For 12 films with (311) faces, the mean nearest-neighbour distance and surface energy given below were calculated with MACE-MPA-0 using MACE.

| crystal | crystal structure | film | mean nearest-neighbour distance (Å) | surface energy (J/m²) |
|---|---|---|---|---|
| Au(311) | fcc | 12.5 Å | 2.861 | 0.861 |
| InPt3(311) | Cu3Au type | 6.0 Å | 2.714 | 1.605 |
| Pt(311) | fcc | 5.9 Å | 2.572 | 1.971 |
| Cu3Pd(311) | Cu3Au type | 5.5 Å | 2.544 | 1.540 |
| VIr3(311) | Cu3Au type | 3.4 Å | 2.505 | 2.903 |
| Al2Pt(311) | antifluorite | 7.1 Å | 2.479 | 1.496 |
| AlNi3(311) | Cu3Au type | 5.3 Å | 2.445 | 2.502 |
| Co(311) | fcc | 10.4 Å | 2.420 | 2.659 |
| Ni(311) | fcc | 9.4 Å | 2.411 | 3.178 |
| NiSi2(311) | fluorite | 9.8 Å | 2.312 | 1.357 |
| CoSi2(311) | fluorite | 9.6 Å | 2.301 | 1.926 |
| Cu2O(311) | Pn-3m | 6.4 Å | 1.900 | 0.737 |

The surface energy ranges from 0.737 J/m² for Cu2O(311) to 3.178 J/m² for Ni(311). No clear link between mean nearest-neighbour distance and surface energy can be seen in these values. Although the mean nearest-neighbour distance of VIr3(311) (2.505 Å) is close to that of Al2Pt(311) (2.479 Å), their surface energies differ clearly: 2.903 J/m² against 1.496 J/m².